### Point defects in crystals that contain tellurium: change in volume per atom and distance to the site's neighbours

For 9 point defects in crystals that contain tellurium, this entry gives change in volume per atom and distance to the site's neighbours as obtained from optB88-vdW calculations in CP2K.

```
crystal      crystal structure                                                              defect  change in volume (%)  mean distance to neighbours (Å)
TaWTe2Se2                 P3m1                                          Sb-doped, cell of 24 atoms                 1.078                           2.7732
ScGe2SbTe5                P3m1                                                               5% Bi                 0.661                           3.0423
WTe2                  P6_3/mmc                                          As-doped, cell of 24 atoms                −1.773                           2.5577
Cs2TeI6                  Fm-3m                                          Hf-doped, cell of 36 atoms                −1.182                           2.8647
WMoTe2Se2                 P3m1                                                            8.33% Sb                −0.296                           2.7902
Te                      P3_221  As-doped, +1% biaxial strain in the (0001) plane, cell of 27 atoms                −0.694                           2.8178
In3CuP2Te2               P-4m2                                           S-doped, cell of 32 atoms                 1.001                           2.7002
CuAgHgSnTe4                I-4                                          Pd-doped, cell of 40 atoms                 0.509                           2.6605
SnPbTeS                    R3m                                          As-doped, cell of 28 atoms                −1.313                           3.0899
```

Between As-doped WTe2, at −1.773 %, and Sb-doped TaWTe2Se2, at 1.078 %, lie all other changes in volume per atom of the table. Across these crystals, changes in volume per atom and distances to the site's neighbours vary without evident connection.